The ionisation energy, band gap and energy above the bulk of sheets that contain oxygen

The table below lists the ionisation energy, band gap and energy above the bulk of 9 sheets that contain oxygen, all calculated with rVV10 in VASP 6.6.1.

```
crystal             form  ionisation energy (eV)  band gap (eV)  energy above the bulk (J/m²)
PbO             3 layers                     4.4           1.56                          0.45
PdPtTe4O10      2 layers                     4.6           0.46                          0.92
CaCl2O4     single layer                     5.0           2.74                          0.37
SnO             2 layers                     5.3           2.08                          0.41
PbSeO3      single layer                     6.1           3.50                          0.78
AuHO2           2 layers                     6.7           1.29                          0.45
Al2Si4O11       2 layers                     7.1           3.99                          0.27
ZnWO4           2 layers                     7.7           3.18                          0.46
HfW2O8          3 layers                     9.0           3.64                          0.58
```

In general, the band gap is larger where the ionisation energy is higher, with some exceptions. The comparison of AuHO2 with CaCl2O4 runs against this pattern. Although AuHO2 has a higher ionisation energy (6.7 eV versus 5.0 eV), its band gap of 1.29 eV is smaller than that of CaCl2O4 (2.74 eV). Among the crystals in the table, Al2Si4O11 has the largest band gap, at 3.99 eV, and PdPtTe4O10 the smallest, at 0.46 eV.